Surface energy, minimum direct gap and electron affinity in a set of films with (100) faces

The table below gives the surface energy, minimum direct gap and electron affinity of 7 films with (100) faces, calculated with PBEsol in GPAW 26.7.0.

```
crystal       crystal structure    film  surface energy (J/m²)  minimum direct gap (eV)  electron affinity (eV)
CaTiO3(100)                Pnma  10.9 Å                  1.076                    2.768                    3.66
ScInO3(100)                C2/m  11.5 Å                  1.009                    2.181                    4.14
ZnCdO2(100)              Pmn2_1   6.8 Å                  0.851                    0.908                    5.00
Zn2SeS(100)              Pmn2_1   5.8 Å                  0.442                    2.532                    3.52
AgP2(100)                P2_1/c  11.3 Å                  0.422                    0.986                    3.07
KCuS2(100)                 Cmcm  13.5 Å                  0.208                    0.453                    4.41
RbGeCl3(100)             P2_1/m   5.5 Å                  0.100                    3.857                    2.47
```

The largest minimum direct gap in the table belongs to RbGeCl3(100) (3.857 eV). The smallest minimum direct gap belongs to KCuS2(100) (0.453 eV). The electron affinity and the minimum direct gap broadly move in opposite directions: entries whose electron affinity is larger mostly have a minimum direct gap that is smaller. CaTiO3(100) and AgP2(100) illustrate an exception: the electron affinity of CaTiO3(100) (3.66 eV) is larger than that of AgP2(100) (3.07 eV), but the minimum direct gap of CaTiO3(100) (2.768 eV) is larger than that of AgP2(100) (0.986 eV).